**Minimum direct gaps of crystals that contain oxygen**

For this part of the report, 14 crystals that contain oxygen were calculated with PBEsol0 in VASP, and their minimum direct gaps are given in the table. The atomic positions and cell shapes came from an earlier relaxation with r2SCAN. Unlike the other columns, the mean atomic mass did not come from the calculations, since it follows from the formula alone.

| crystal | structure | minimum direct gap (eV) | mean atomic mass (u) |
|---|---|---|---|
| BeO | P4_2/mnm | 9.7 | 13 |
| HfO2 | Pca2_1 | 7.0 | 70 |
| RbReO4 | I4_1/a | 6.4 | 56 |
| Sr3ZrHf2O9 | P4/mmm | 6.1 | 57 |
| Cs2SrV4O12 | P4/mmm | 4.8 | 39 |
| Ba2HfTiO6 | P4/mmm | 4.6 | 60 |
| CaTiO3 | cubic perovskite | 4.5 | 27 |
| La2AlBiO6 | P-6m2 | 4.4 | 61 |
| BaTiO3 | P4mm | 4.3 | 47 |
| BaTiO3 | cubic perovskite | 3.9 | 47 |
| BaSn2PbO6 | Amm2 | 3.4 | 68 |
| Cu7AgO4 | C2/m | 2.6 | 51 |
| BaTiAl2O6 | P4/mmm | 2.4 | 34 |
| TlCu7O4 | C2/m | 2.4 | 59 |

The minimum direct gap and the mean atomic mass did not appear to be related in any clear way.